Table of calculated change in volume per atom and distance to the site's neighbours: point defects in crystals that contain arsenic

The table reports change in volume per atom and distance to the site's neighbours for 13 point defects in crystals that contain arsenic. These values were not measured but calculated, with MACE-MPA-0 in MACE.

| crystal | crystal structure | defect | change in volume (%) | mean distance to neighbours (Å) |
|---|---|---|---|---|
| Ba2NaLiAs2 | P-62m | Sb-doped, cell of 36 atoms | 1.6 | 3.41 |
| SnAs | rock salt | 3.7% Sb | 0.9 | 2.99 |
| AlGaIn4As2P4 | C222 | Sn-doped, cell of 24 atoms | 1.6 | 2.76 |
| PdAs2 | Pa-3 | Sn-doped, cell of 24 atoms | 1.8 | 2.65 |
| Fe4AsP | P4mm | Sn-doped, cell of 24 atoms | 2.9 | 2.63 |
| BaAgAs | P6_3/mmc | Si-doped, cell of 24 atoms | 0.3 | 2.60 |
| SrCu2As2 | P-3m1 | 8.33% S | −0.6 | 2.51 |
| Ga4AsP3 | R-3m | Se-doped, cell of 32 atoms | 0.1 | 2.50 |
| Al6SbAs5 | P3m1 | 5% Ge | 0.4 | 2.48 |
| Al2InAsP2 | P3m1 | Si-doped, cell of 54 atoms | 0.0 | 2.47 |
| InAgAsCl | P3m1 | 11.1% Zn | −1.1 | 2.46 |
| Ga2AsP | P-4m2 | 25% Ge | 0.8 | 2.45 |
| Al3GaAs2P2 | Pm | Si-doped, cell of 32 atoms | −1.1 | 2.35 |

The largest distance to the site's neighbours in the table is found for Sb-doped Ba2NaLiAs2 (3.41 Å), and the smallest distance to the site's neighbours for Si-doped Al3GaAs2P2 (2.35 Å). Crystals with a larger change in volume per atom tend to have a larger distance to the site's neighbours as well. An exception to this tendency is provided by Ga2AsP with 25% Ge and SrCu2As2 with 8.33% S: Ga2AsP with 25% Ge has the larger change in volume per atom of the two (0.8 % against −0.6 %), yet its distance to the site's neighbours (2.45 Å) is smaller than that of SrCu2As2 with 8.33% S (2.51 Å).